Aluminium-doped crystals that contain oxygen: distance to the site's neighbours and substitution energy

The table below gathers 10 aluminium-doped crystals that contain oxygen and gives their distance to the site's neighbours and substitution energy, all calculated with r2SCAN in the unnamed code.

| crystal | crystal structure | defect | mean distance to neighbours (Å) | substitution energy (eV) |
|---|---|---|---|---|
| PbO2 | Pa-3 | Al-doped, cell of 48 atoms | 1.96 | -3.4 |
| InCuO2 | R-3m | Al-doped, cell of 28 atoms | 1.95 | -3.3 |
| TiNiO3 | R-3 | Al-doped, cell of 40 atoms | 1.94 | -3.6 |
| GaBiTeO6 | P312 | Al-doped, cell of 54 atoms | 1.92 | -3.1 |
| ZnH2O2 | – | Al-doped, sheet, cell of 45 atoms | 1.91 | -2.8 |
| BaGeB2O6 | R-3 | Al-doped, cell of 70 atoms | 1.89 | -1.8 |
| MgZn4CdO6 | Cm | Al-doped, cell of 24 atoms | 1.81 | -2.6 |
| Mg3Zn5O8 | Cm | Al-doped, cell of 32 atoms | 1.80 | -2.4 |
| ZrTi2Pb3O9 | Cmm2 | Al-doped, cell of 30 atoms | 1.80 | 3.1 |
| YScSi2O7 | C2 | Al-doped, cell of 33 atoms | 1.75 | 2.7 |

The substitution energy and the distance to the site's neighbours tend to pull in opposite directions: where the substitution energy is higher, the distance to the site's neighbours is usually smaller. The comparison between Al-doped PbO2 and Al-doped TiNiO3 breaks the pattern. The substitution energy is -3.4 eV for Al-doped PbO2 and -3.6 eV for Al-doped TiNiO3, but the distance to the site's neighbours of Al-doped PbO2, 1.96 Å, is larger than the 1.94 Å found for Al-doped TiNiO3. Of all the crystals listed, Al-doped PbO2 has the largest distance to the site's neighbours, namely 1.96 Å, and Al-doped YScSi2O7 the smallest, namely 1.75 Å. These are neutral defects, and their energies are measured against the pure elements with which atoms are exchanged.